The table below lists the Young's modulus, elastic constant C13 and Poisson's ratio of 10 crystals of space group I4/mmm. All values were calculated with SevenNet-0 in SevenNet 0.13.0.

| crystal | Young's modulus (GPa) | C13 (GPa) | Poisson's ratio |
|---|---|---|---|
| Ba3V2O7 | 119 | 58.80 | 0.28 |
| Mg6CdO7 | 195 | 100.10 | 0.28 |
| LiAgO | 56 | 26.11 | 0.31 |
| Sr4As2O | 49 | 25.17 | 0.30 |
| WGe2 | 124 | 127.15 | 0.38 |
| Mg6HgO7 | 167 | 103.08 | 0.31 |
| Mg6ZnO7 | 213 | 94.60 | 0.25 |
| V3Cu2 | 125 | 197.07 | 0.41 |
| Fe2CoPt | 95 | 148.90 | 0.41 |
| CsRb3H2Br2 | 35 | 22.35 | 0.25 |

- Of all the crystals in the table, V3Cu2 has the highest elastic constant C13, at 197.07 GPa, and CsRb3H2Br2 has the lowest elastic constant C13, at 22.35 GPa.
- Comparing any two crystals in the table, the one with the higher Poisson's ratio will usually have the higher elastic constant C13 too. This is a general pattern rather than a rule without exceptions.
- One exception is given by LiAgO and Mg6CdO7, with values of Poisson's ratio of 0.31 and 0.28 and values of elastic constant C13 of 26.11 GPa and 100.10 GPa. Here the crystal with the higher Poisson's ratio, LiAgO, has the lower elastic constant C13.
- Taking the mean elastic constant C13 over the 6 crystals that contain oxygen gives 67.98 GPa. For the remaining crystals, the mean is 123.87 GPa.